The surface energy, band gap and work function in this table were calculated for 16 films that contain barium with PBE. The calculations were run in VASP.

```json
[
  {"crystal": "BaRu2As2(101)", "crystal structure": "I4/mmm", "film": "7.9 Å", "surface energy (J/m²)": 1.207, "band gap (eV)": 0.0, "work function (eV)": 4.120},
  {"crystal": "Ba2Sb(100)", "crystal structure": "I4/mmm", "film": "10.6 Å", "surface energy (J/m²)": 0.320, "band gap (eV)": 0.0, "work function (eV)": 2.142},
  {"crystal": "BaMn2P2(101)", "crystal structure": "I4/mmm", "film": "10.9 Å", "surface energy (J/m²)": 1.111, "band gap (eV)": 0.0, "work function (eV)": 3.831},
  {"crystal": "Ba2InBi(110)", "crystal structure": "Amm2", "film": "3.6 Å", "surface energy (J/m²)": 0.382, "band gap (eV)": 0.0, "work function (eV)": 2.497},
  {"crystal": "Ba2AlSb(010)", "crystal structure": "Amm2", "film": "10.5 Å", "surface energy (J/m²)": 0.604, "band gap (eV)": 0.0, "work function (eV)": 2.834},
  {"crystal": "BaNi2As2(100)", "crystal structure": "I4/mmm", "film": "6.2 Å", "surface energy (J/m²)": 0.747, "band gap (eV)": 0.0, "work function (eV)": 3.408},
  {"crystal": "BaAl4(100)", "crystal structure": "I4/mmm", "film": "6.9 Å", "surface energy (J/m²)": 0.810, "band gap (eV)": 0.0, "work function (eV)": 3.626},
  {"crystal": "BaSn(001)", "crystal structure": "Cmcm", "film": "14.2 Å", "surface energy (J/m²)": 0.471, "band gap (eV)": 0.0, "work function (eV)": 2.952},
  {"crystal": "Ba2AlAs(010)", "crystal structure": "Amm2", "film": "10.2 Å", "surface energy (J/m²)": 0.600, "band gap (eV)": 0.0, "work function (eV)": 2.745},
  {"crystal": "Ba2ScAsC(11-20)", "crystal structure": "P-6m2", "film": "6.3 Å", "surface energy (J/m²)": 0.287, "band gap (eV)": 0.0, "work function (eV)": 2.778},
  {"crystal": "Ba4CdHgSn2(10-10)", "crystal structure": "R-3m", "film": "3.5 Å", "surface energy (J/m²)": 0.459, "band gap (eV)": 0.0, "work function (eV)": 2.601},
  {"crystal": "Ba2Ge(010)", "crystal structure": "Pnma", "film": "5.5 Å", "surface energy (J/m²)": 0.277, "band gap (eV)": 0.0, "work function (eV)": 2.030},
  {"crystal": "BaZn2Ga2(100)", "crystal structure": "P4/nmm", "film": "9.0 Å", "surface energy (J/m²)": 0.709, "band gap (eV)": 0.0, "work function (eV)": 3.392},
  {"crystal": "BaSi2(11-20)", "crystal structure": "CdI2 type", "film": "12.2 Å", "surface energy (J/m²)": 0.445, "band gap (eV)": 0.0, "work function (eV)": 2.986},
  {"crystal": "BaCuSbF(100)", "crystal structure": "P4/nmm", "film": "9.0 Å", "surface energy (J/m²)": 0.452, "band gap (eV)": 0.0, "work function (eV)": 3.778},
  {"crystal": "BaCr2As2(101)", "crystal structure": "I4/mmm", "film": "3.9 Å", "surface energy (J/m²)": 0.822, "band gap (eV)": 0.0, "work function (eV)": 3.881}
]
```

Of all entries, Ba2Ge(010) has the lowest surface energy at 0.277 J/m², and BaRu2As2(101) the highest at 1.207 J/m². As a rule, though with some exceptions, the crystals with the higher surface energies also have the larger work functions.

For Ba2AlSb(010) (surface energy 0.604 J/m², work function 2.834 eV) and BaCuSbF(100) (surface energy 0.452 J/m², work function 3.778 eV), the tendency fails: the higher surface energy belongs to Ba2AlSb(010), yet its work function is smaller. Ba4CdHgSn2(10-10) and BaCuSbF(100) have nearly the same surface energy, 0.459 J/m² and 0.452 J/m², but clearly different work functions, 2.601 eV and 3.778 eV.